## Computed minimum direct gaps for crystals that contain oxygen

For 9 crystals that contain oxygen, the table lists minimum direct gaps. These are calculated values, obtained with PBE+D3(BJ) in Quantum ESPRESSO. These calculations start from structures relaxed earlier with PBE. Just to be clear, the mean atomic masses are not computed results but are simply derived from the formulae.

| crystal | structure | mean atomic mass (u) | minimum direct gap (eV) |
|---|---|---|---|
| Lu2O3 | R-3c | 80 | 4.65 |
| LaAl2BiO6 | R32 | 50 | 2.76 |
| AlInO3 | Cm | 38 | 1.67 |
| Mg3Zn4CdO8 | Pm | 36 | 1.34 |
| Na2CuAgO4 | Amm2 | 35 | 0.83 |
| SiSbAsO7 | P6_3 | 34 | 2.19 |
| Mg3Zn2O5 | R-3m | 28 | 2.27 |
| MgCdC2O6 | R-3 | 26 | 4.35 |
| Al2O3 | R-3 | 20 | 5.72 |

The minimum direct gap ranges from 0.83 eV for Na2CuAgO4 up to 5.72 eV for Al2O3. Comparing mean atomic mass with minimum direct gap across these crystals, I find no recognisable pattern.